### Calculated elastic constant C44 and bulk modulus of crystals of three elements

Calculated values of elastic constant C44 and bulk modulus are reported here for 8 crystals of three elements. All calculations used vdW-DF2 as implemented in VASP.

```
crystal  structure  C44 (GPa)  bulk modulus (GPa)
Si7GeC8      F-43m      222.4               183.9
Si7SnC8      F-43m      196.9               174.2
Si7PbC8      F-43m      179.8               166.9
LiBS2        I-42d       59.4                68.5
MnNiF6         R-3       53.3                41.2
MnCoF6         R-3       49.0                35.6
CSO            R3m        2.2                 8.3
SeCO           R3m        2.4                 7.8
```

- The data show a tendency for elastic constant C44 to increase with bulk modulus: entries with a higher bulk modulus mostly have a higher elastic constant C44.
- CSO and SeCO do not follow this tendency. CSO has the higher bulk modulus (8.3 GPa against 7.8 GPa), but its elastic constant C44 is lower (2.2 GPa against 2.4 GPa).
- The elastic constant C44 ranges from 2.2 GPa for CSO to 222.4 GPa for Si7GeC8.
- Averaged over the 3 entries that contain silicon, the elastic constant C44 is 199.7 GPa, compared with 33.3 GPa for the rest.
- The elastic constant C44 decreases steadily through the series Si7GeC8 222.4 GPa, Si7SnC8 196.9 GPa, Si7PbC8 179.8 GPa, in which one element is replaced by the next heavier member of its group.